### Progress table: gap between filled and empty levels and distance to the site's neighbours of point defects in crystals that contain lanthanum

The table below lists the gap between filled and empty levels and distance to the site's neighbours I have calculated so far for 8 point defects in crystals that contain lanthanum, using PBE in the unnamed code.

```
crystal	crystal structure	defect	gap between filled and empty levels (eV)	mean distance to neighbours (Å)
Ba2LaSbO6	R-3	N-doped, cell of 40 atoms	0.57	2.06
La2Lu2Y2O9	P3m1	F-doped, cell of 45 atoms	0.50	2.39
LaInCu2O4	C2/m	6.25% N, +2% biaxial strain in the (001) plane	0.19	1.78
LaYAl2O6	Imm2	Hg-doped, cell of 40 atoms	0.13	2.20
La2Ti2O7	Cmc2_1	Ce-doped, cell of 44 atoms	0.03	2.46
LaYTa2O8	C2	Sr-doped, cell of 48 atoms	0.00	2.57
NaLaO2	I4_1/amd	Cd-doped, cell of 32 atoms	0.00	2.52
LaHf2AgO6	Pmn2_1	Cl-doped, cell of 40 atoms	0.00	2.56
```

On the whole, a smaller gap between filled and empty levels is mostly found in the crystals whose distance to the site's neighbours is larger. The trend does not hold for N-doped Ba2LaSbO6 and LaInCu2O4 with 6.25% N. Although the distance to the site's neighbours of N-doped Ba2LaSbO6 is larger (2.06 Å compared with 1.78 Å), its gap between filled and empty levels of 0.57 eV is larger than the 0.19 eV of LaInCu2O4 with 6.25% N.